## Crystals that contain lithium: shear modulus, Poisson's ratio, elastic constant C44 and formation energy

Here 15 crystals that contain lithium are set side by side by their shear modulus, Poisson's ratio, elastic constant C44 and formation energy. Every value was computed with SevenNet-l3i5 using SevenNet 0.13.0.

| crystal | structure | shear modulus (GPa) | Poisson's ratio | C44 (GPa) | formation energy (eV/atom) |
|---|---|---|---|---|---|
| Li2NbBiO6 | R-3 | 65 | 0.273 | 73 | −1.82 |
| Sr3LiTaO6 | R-3c | 48 | 0.280 | 43 | −2.83 |
| LiMgF3 | cubic perovskite | 39 | 0.254 | 31 | −3.14 |
| Sr3LiSbO6 | R-3c | 46 | 0.279 | 40 | −2.40 |
| NaLiS2 | P6_3/mmc | 5 | 0.402 | 8 | −0.82 |
| LiPd | WC type | 27 | 0.345 | 18 | −0.44 |
| LiHfTiBiO6 | R3 | 45 | 0.309 | 36 | −2.56 |
| LiInS2 | I4_1/amd | 30 | 0.243 | 30 | −0.86 |
| NaLiTa2O6 | R32 | 80 | 0.252 | 76 | −2.66 |
| KLiTa2O6 | R3 | 24 | 0.301 | 10 | −2.64 |
| LiBiO3 | R-3c | 54 | 0.263 | 63 | −1.18 |
| NaLiBi2O6 | R3 | 21 | 0.326 | 9 | −1.17 |
| LiAlSi | P4/nmm | 16 | 0.305 | 15 | −0.16 |
| LiPbBr3 | cubic perovskite | 6 | 0.333 | 2 | −0.93 |
| Li6AsPO8 | P23 | 37 | 0.258 | 34 | −2.05 |

There is a general trend linking the two properties. Crystals whose elastic constant C44 is higher mostly have a shear modulus that is higher too. Not every crystal follows suit. Although NaLiS2 exceeds LiPbBr3 in elastic constant C44, with 8 GPa against 2 GPa, its shear modulus of 5 GPa is lower than that of LiPbBr3, which is 6 GPa. The elastic constant C44 spans a range from 2 GPa for LiPbBr3 up to 76 GPa for NaLiTa2O6.